### Data set on crystals of space group I4/mmm that contain oxygen: mean nearest-neighbour distance and density

The table below lists the mean nearest-neighbour distance and density of 10 crystals of space group I4/mmm that contain oxygen, as calculated with PET-OMat-S in UPET 0.3.1.

```
crystal      mean nearest-neighbour distance (Å)  density (g/cm³)
V2O5                                        1.81            2.694
Y2NiO4                                      2.04            5.827
Sr2MnO4                                     2.11            5.218
Ba2CuWO6                                    2.15            7.349
La2CoO4                                     2.15            6.952
Ba2La2CuO6                                  2.26            6.123
Ba3In2O6                                    2.28            6.167
Sr2Fe2S2OF2                                 2.39            4.375
Y2SeO2                                      2.44            5.364
Ba8Sb4H2O                                   2.96            5.050
```

No tendency linking the density to the mean nearest-neighbour distance could be identified from these data.